### A table of volumes per atom for crystals that contain copper

The values in the table below are the volumes per atom of 15 crystals that contain copper, calculated with PET-MAD-S 1.6 using UPET. The mean atomic mass in the table is not a result of the calculations but follows directly from the formula.

```
crystal,structure,volume per atom (Å³),mean atomic mass (u)
CuBi,NiAs type,21.21,136.26
Cu5Sn,R32,13.20,72.74
Ba2Tl2CuO6,Cmce,16.01,76.63
CuRu2P2I2,F-43m,21.98,83.06
In5CuAgSn,P4mm,22.43,108.03
NaCuS,P4/nmm,16.55,39.53
Cu3BiP,P-6m2,19.53,86.12
CuTe,P6_3/mmc,25.01,95.57
CuAgPdSn,F-43m,16.26,99.14
LaAl8Cu4,I4/mmm,15.46,46.84
Cu2HgSiTe3Se,P1,26.75,102.19
InCu3AgBi,P-6m2,18.02,103.72
MgCu2,I4/mmm,13.87,50.47
Cu6TeSeS4,P3m1,18.77,59.67
La2CuAgSb4,P-4m2,25.82,117.03
```

No crystal in the table has a volume per atom above that of Cu2HgSiTe3Se, which is 26.75 Å³, or below that of Cu5Sn, which is 13.20 Å³. The volume per atom and the mean atomic mass broadly go together here, so that a larger volume per atom usually comes with a higher mean atomic mass. Not every pair fits, though. CuRu2P2I2 has a volume per atom of 21.98 Å³ and InCu3AgBi one of 18.02 Å³, so CuRu2P2I2 is the one with the larger volume per atom, and still its mean atomic mass of 83.06 u is lower than the 103.72 u of InCu3AgBi. A further case is NaCuS set against Cu5Sn. Even though the volume per atom of NaCuS (16.55 Å³) is larger than that of Cu5Sn (13.20 Å³), its mean atomic mass is lower, at 39.53 u compared with 72.74 u for Cu5Sn. With a volume per atom of 16.55 Å³, NaCuS is almost level with CuAgPdSn at 16.26 Å³, but the mean atomic mass is 39.53 u for NaCuS and 99.14 u for CuAgPdSn. The 3 crystals that contain tellurium have a mean volume per atom of 23.51 Å³, while the others average 18.36 Å³. Calculations of this kind don't show whether all of these crystals can actually be made, and some of them exist only on paper.